This table gives calculated values of densities of states near the Fermi level for 10 crystals that contain carbon. The calculations were done with MS2 in GPAW. A separate method, PBEsol, was used to relax the crystal structures before these calculations were run. The mean atomic mass in the table is not a result of the calculations. It follows directly from the chemical formula.

| crystal | structure | mean atomic mass (u) | DOS within 0.2 eV of the Fermi level (states/eV per atom) |
|---|---|---|---|
| In2CO | P-6m2 | 64 | 0.11 |
| ScReC2 | P6_3/mmc | 64 | 0.05 |
| Ti3InC | Pm-3m | 54 | 0.64 |
| Ti2WCN2 | Imm2 | 53 | 0.38 |
| NbC | WC type | 52 | 0.81 |
| HfTi2CN2 | Imm2 | 52 | 0.34 |
| Si3Ge2SnC2 | Amm2 | 47 | 0.20 |
| LaYB4C4 | P4/m | 32 | 0.19 |
| LaScB4C4 | P4/m | 28 | 0.20 |
| SiC | NiAs type | 20 | 0.09 |

Of the crystals in the table, NbC has the highest density of states near the Fermi level, at 0.81 states/eV per atom, and ScReC2 has the lowest, at 0.05 states/eV per atom. In this table, the mean atomic mass and the density of states near the Fermi level show no clear relation to each other. Among the crystals in the table, 3 contain titanium. Their mean density of states near the Fermi level is 0.45 states/eV per atom, whereas the mean for the others is 0.24 states/eV per atom.